Computed maximum shift of a host atom and maximum gap near the Fermi level across point defects in crystals that contain sulfur

Using the unnamed code with PBEsol, we computed the maximum shift of a host atom and maximum gap near the Fermi level for a set of 9 point defects in crystals that contain sulfur, listed in the table that follows.

| crystal | crystal structure | defect | max. shift of a host atom (Å) | max. gap near the Fermi level (eV) |
|---|---|---|---|---|
| Bi2Sb2Te5S | P1 | Te vacancy (site 1 of 5), cell of 29 atoms | 0.41 | 0.2 |
| Mg7ZnS8 | Cmmm | S vacancy (site 2 of 3), cell of 31 atoms | 1.11 | 1.7 |
| Zn2Cd2SeS3 | P3m1 | Se vacancy (next to 4 Cd), cell of 47 atoms | 0.59 | 1.1 |
| ZnCd5Se3S3 | P3m1 | S vacancy (site 1 of 3), cell of 47 atoms | 0.78 | 0.9 |
| CaSO4 | Cmcm | Ca vacancy, cell of 47 atoms | 0.17 | 6.1 |
| Cd3Hg2S5 | R3m | S-on-Hg antisite (site 1 of 2), cell of 30 atoms | 0.53 | 0.5 |
| KBiS2 | R-3m | S vacancy, cell of 27 atoms | 0.17 | 1.0 |
| Mg2SeS | P-4m2 | S interstitial, cell of 33 atoms | 1.08 | 2.4 |
| Cd3SeS2 | Cm | Se vacancy (site 1 of 2), cell of 35 atoms | 0.72 | 1.4 |

We see no clear connection between the maximum shift of a host atom and the maximum gap near the Fermi level across these crystals. The largest maximum gap near the Fermi level belongs to the Ca vacancy in CaSO4 and the smallest maximum gap near the Fermi level to the Te vacancy in Bi2Sb2Te5S, with 6.1 eV and 0.2 eV respectively.